Computed data for crystals of space group P3: formation energy, effective electron mass and band gap

For 10 crystals of space group P3, the table gives the formation energy, effective electron mass and band gap as calculated with PBE in VASP.

| crystal | formation energy (eV/atom) | electron mass (mₑ) | band gap (eV) |
|---|---|---|---|
| Si5SnPbC5 | 0.35 | 0.326 | 1.08 |
| Si9SnC2 | 0.12 | 0.296 | 0.63 |
| AlGaInB3P3N3 | -0.44 | 0.260 | 0.50 |
| K3S2O | -1.02 | 0.484 | 1.42 |
| K3SO2 | -1.05 | 0.683 | 1.71 |
| Si2Sb3AsO14 | -1.50 | 0.469 | 1.77 |
| SiGe2PbO8 | -1.59 | 0.755 | 1.68 |
| Si2GePbO8 | -1.89 | 0.848 | 1.74 |
| Si2GeCO8 | -1.98 | 0.816 | 4.04 |
| HfSi2GeO8 | -2.61 | 0.674 | 4.39 |

In the table, the highest formation energy belongs to Si5SnPbC5 (0.35 eV/atom) and the lowest formation energy to HfSi2GeO8 (-2.61 eV/atom). The crystals with a higher formation energy mostly have a smaller band gap. Against this tendency, Si5SnPbC5 has a higher formation energy than AlGaInB3P3N3 (0.35 eV/atom and -0.44 eV/atom) and still a larger band gap (1.08 eV and 0.50 eV). The 7 crystals that contain oxygen have a mean formation energy of -1.66 eV/atom, the others one of 0.01 eV/atom.